The table below lists the calculated formation energy, mean nearest-neighbour distance and density of 13 crystals that contain magnesium, obtained with PBE in Quantum ESPRESSO 7.5.

```
crystal	structure	formation energy (eV/atom)	mean nearest-neighbour distance (Å)	density (g/cm³)
Mg2ZnCdAgAu	P3m1	-0.23	2.7875	7.825
Mg3Hg3As2P	P-6	-0.15	2.7993	7.278
MgPb	R-3m	-0.06	3.1920	7.174
MgCd3O4	Pm-3m	-1.33	2.3454	6.846
MgHfO3	I4/mcm	-2.82	2.1078	6.710
Mg2HfGeO6	R3	-2.60	1.9804	6.022
MgCu2	I4/mmm	-0.06	2.5827	5.870
MgHgSe2	R3m	-0.71	2.6310	5.523
Mg3Sn2PbSe6	C2/m	-0.82	2.8479	5.514
MgZn4O5	R3m	-1.65	1.9959	4.941
Mg3Zn2O5	C2/m	-2.13	2.1303	4.787
SrMg2	Cmcm	-0.03	3.2674	2.347
LiMg2	P6_3/mmc	-0.04	3.0599	1.419
```

There is a general trend for the mean nearest-neighbour distance to be larger where the formation energy is higher. MgCu2 does not fit this tendency: its formation energy is higher than that of Mg3Sn2PbSe6 (-0.06 eV/atom against -0.82 eV/atom), yet its mean nearest-neighbour distance is smaller (2.5827 Å against 2.8479 Å). On average, the formation energy comes to -2.11 eV/atom for the 5 crystals that contain oxygen and to -0.26 eV/atom for the others.